Table of mean nearest-neighbour distance and surface energy, calculated with PET-MAD-S 1.6+D3(BJ) in UPET, covering 15 films that contain silicon.

```
crystal            crystal structure    film  mean nearest-neighbour distance (Å)  surface energy (J/m²)
Si2GeN4(010)                  P2_1/m   5.9 Å                               1.6804                  2.856
TiPtSi(001)                     Pnma  14.7 Å                               2.4573                  2.847
ZrTiPt2Si2(100)               Pmn2_1   5.8 Å                               2.4769                  2.749
Ru2SiGe(100)                    P2_1   4.8 Å                               2.4307                  2.265
MgSiO3(10-11)                    R-3   7.8 Å                               1.7592                  2.156
HfSiC2(11-20)                   P3m1   4.9 Å                               1.9363                  2.140
ScVSi2(100)                   Pmn2_1   5.4 Å                               2.4678                  2.070
Al2SiO5(001)                    Cmcm   9.1 Å                               1.7146                  1.595
Zn3Si2GeN6(10-10)               P31m   9.4 Å                               1.7705                  1.569
SiGeO4(010)                     Cmmm   6.1 Å                               1.7691                  1.224
CdSiN2(11-20)                    R3m   4.7 Å                               1.8020                  1.058
SrSi2(001)                    P4_332   8.2 Å                               2.6349                  0.990
BaSrSi4(110)                  C222_1   6.7 Å                               2.6224                  0.979
SiO2(101)                   P4_12_12   4.1 Å                               1.6265                  0.696
Cu2SiS3(100)                  Cmc2_1   5.4 Å                               2.1543                  0.488
```

Of all entries, Si2GeN4(010) shows the highest surface energy (2.856 J/m²) and Cu2SiS3(100) the lowest (0.488 J/m²). The mean nearest-neighbour distance does not follow the surface energy in any obvious way across these crystals.